Calculated maximum gap near the Fermi level and maximum atomic spin moment of fluorine-doped crystals

This table collects maximum gap near the Fermi level and maximum atomic spin moment for 9 fluorine-doped crystals, all obtained from r2SCAN+rVV10 calculations in the unnamed code. Structural relaxation was done separately, with r2SCAN, prior to these calculations.

```
crystal      crystal structure                     defect  max. gap near the Fermi level (eV)  max. spin moment of an atom (μB)
CuPb2TeO6                 I4/m  F-doped, cell of 50 atoms                                0.61                              0.65
MnAlO3                     P-1  F-doped, cell of 30 atoms                                0.76                              3.95
NiMoO4                    P2/c  F-doped, cell of 24 atoms                                1.09                              1.62
Li2MnO3                   C2/m  F-doped, cell of 36 atoms                                1.11                              3.16
Nb2Cu3O8                   P-1  F-doped, cell of 26 atoms                                1.14                              0.67
ZnCr2O4               I4_1/amd  F-doped, cell of 28 atoms                                1.61                              2.68
Na2SO4                    Fddd  F-doped, cell of 28 atoms                                2.94                              0.14
Ba3SrMo4O16                 P1  F-doped, cell of 48 atoms                                3.06                              0.40
AlHO2                     Pa-3  F-doped, cell of 32 atoms                                4.10                              0.12
```

As a rule, the maximum atomic spin moment is smaller for the crystals whose maximum gap near the Fermi level is larger. One exception is F-doped Li2MnO3 against F-doped CuPb2TeO6: F-doped Li2MnO3 has the larger maximum gap near the Fermi level (1.11 eV against 0.61 eV), yet its maximum atomic spin moment is larger (3.16 μB against 0.65 μB).